# Mean nearest-neighbour distance and density of states near the Fermi level in crystals with the Heusler structure

For 11 crystals with the Heusler structure I computed the mean nearest-neighbour distance and density of states near the Fermi level using vdW-DF-C09 as implemented in SIESTA 5.4.2. The values are collected below.

```json
[
  {"crystal": "V2RuRe", "mean nearest-neighbour distance (Å)": 2.5963, "DOS within 0.2 eV of the Fermi level (states/eV per atom)": 0.9},
  {"crystal": "TiInNi2", "mean nearest-neighbour distance (Å)": 2.6213, "DOS within 0.2 eV of the Fermi level (states/eV per atom)": 0.9},
  {"crystal": "TiAlNi2", "mean nearest-neighbour distance (Å)": 2.5337, "DOS within 0.2 eV of the Fermi level (states/eV per atom)": 0.9},
  {"crystal": "TiGaNi2", "mean nearest-neighbour distance (Å)": 2.5284, "DOS within 0.2 eV of the Fermi level (states/eV per atom)": 0.8},
  {"crystal": "MnAlNi2", "mean nearest-neighbour distance (Å)": 2.4794, "DOS within 0.2 eV of the Fermi level (states/eV per atom)": 0.7},
  {"crystal": "LuMnRh2", "mean nearest-neighbour distance (Å)": 2.7380, "DOS within 0.2 eV of the Fermi level (states/eV per atom)": 0.5},
  {"crystal": "YInAu2", "mean nearest-neighbour distance (Å)": 2.9875, "DOS within 0.2 eV of the Fermi level (states/eV per atom)": 0.4},
  {"crystal": "LuInAu2", "mean nearest-neighbour distance (Å)": 2.9557, "DOS within 0.2 eV of the Fermi level (states/eV per atom)": 0.4},
  {"crystal": "LaInAg2", "mean nearest-neighbour distance (Å)": 3.0833, "DOS within 0.2 eV of the Fermi level (states/eV per atom)": 0.4},
  {"crystal": "TiMnRh2", "mean nearest-neighbour distance (Å)": 2.6322, "DOS within 0.2 eV of the Fermi level (states/eV per atom)": 0.3},
  {"crystal": "MgInAg2", "mean nearest-neighbour distance (Å)": 2.8928, "DOS within 0.2 eV of the Fermi level (states/eV per atom)": 0.2}
]
```

Crystals with a larger mean nearest-neighbour distance mostly have a lower density of states near the Fermi level, though not without exceptions. An exception I find is V2RuRe, whose mean nearest-neighbour distance (2.5963 Å) is larger than that of MnAlNi2 (2.4794 Å) while its density of states near the Fermi level (0.9 states/eV per atom) is higher than that of MnAlNi2 (0.7 states/eV per atom). Another case that does not fit is LaInAg2 compared with MgInAg2. The mean nearest-neighbour distance of LaInAg2 is larger (3.0833 Å for LaInAg2, 2.8928 Å for MgInAg2), while its density of states near the Fermi level is higher (0.4 states/eV per atom for LaInAg2, 0.2 states/eV per atom for MgInAg2). I note that TiInNi2 and TiMnRh2 share nearly the same mean nearest-neighbour distance (2.6213 Å, 2.6322 Å) but differ clearly in density of states near the Fermi level (0.9 states/eV per atom, 0.3 states/eV per atom).